This table contains Poisson's ratio, Young's modulus and elastic constant C44 of 13 crystals of space group P4/nmm, computed at the PET-OMat-S level with UPET.

| crystal | Poisson's ratio | Young's modulus (GPa) | C44 (GPa) |
|---|---|---|---|
| ZrCuSn2 | 0.300 | 109.71 | 41 |
| Cr4AlGa | 0.160 | 210.56 | 93 |
| ScTiSi | 0.280 | 127.80 | 52 |
| TiVSi | 0.343 | 140.08 | 44 |
| NaEuInHg | 0.288 | 31.50 | 18 |
| CsLiCl2 | 0.329 | 17.00 | 5 |
| RbLiSe | 0.238 | 33.12 | 12 |
| MnZnGe | 0.296 | 131.07 | 39 |
| WSiGe | 0.206 | 311.78 | 136 |
| CsLiBr2 | 0.333 | 13.87 | 4 |
| Cr4GaIn | 0.229 | 190.09 | 89 |
| VSiGe | 0.225 | 236.65 | 149 |
| SmCoPF | 0.252 | 190.31 | 91 |

Of the listed crystals, TiVSi has the highest Poisson's ratio, at 0.343, and Cr4AlGa the lowest, at 0.160. Crystals with a higher Poisson's ratio mostly have a lower elastic constant C44.

Not all crystals follow this pattern. For TiVSi, the Poisson's ratio is 0.343 and thus higher than the 0.238 of RbLiSe, while the elastic constant C44 of TiVSi (44 GPa) is higher than that of RbLiSe (12 GPa). For Cr4GaIn and VSiGe, the values of Poisson's ratio lie close together (0.229, 0.225), whereas those of elastic constant C44 do not (89 GPa, 149 GPa).